**Results for crystals of three elements: Poisson's ratio, mean nearest-neighbour distance, Young's modulus and longitudinal speed of sound**

The table lists the Poisson's ratio, mean nearest-neighbour distance, Young's modulus and longitudinal speed of sound of 8 crystals of three elements, calculated with PBEsol in VASP 6.6.1.

| crystal | Poisson's ratio | mean nearest-neighbour distance (Å) | Young's modulus (GPa) | longitudinal speed of sound (km/s) |
|---|---|---|---|---|
| CsAg2I3 (Cmcm) | 0.296 | 2.9777 | 13.90 | 1.88 |
| K2AuP (Cmcm) | 0.300 | 2.8335 | 30.05 | 2.95 |
| Ga3InS4 (Pm) | 0.197 | 2.3546 | 59.21 | 3.81 |
| LiInGe (half-Heusler) | 0.199 | 2.7234 | 87.53 | 4.33 |
| KNa3F4 (Pm-3m) | 0.253 | 2.4367 | 63.65 | 5.39 |
| RbNbO3 (Amm2) | 0.293 | 2.0809 | 132.72 | 5.60 |
| TiTa3C4 (P4/mmm) | 0.219 | 2.1732 | 548.47 | 7.12 |
| B4PN3 (Pm) | 0.151 | 1.6232 | 601.99 | 13.84 |

As a tendency, the mean nearest-neighbour distance is smaller in those crystals whose longitudinal speed of sound is higher. The tendency does not hold for LiInGe and Ga3InS4. Although LiInGe has a higher longitudinal speed of sound (4.33 km/s, compared with 3.81 km/s), its mean nearest-neighbour distance is larger: 2.7234 Å against 2.3546 Å. The largest mean nearest-neighbour distance in the table belongs to CsAg2I3, the smallest mean nearest-neighbour distance to B4PN3.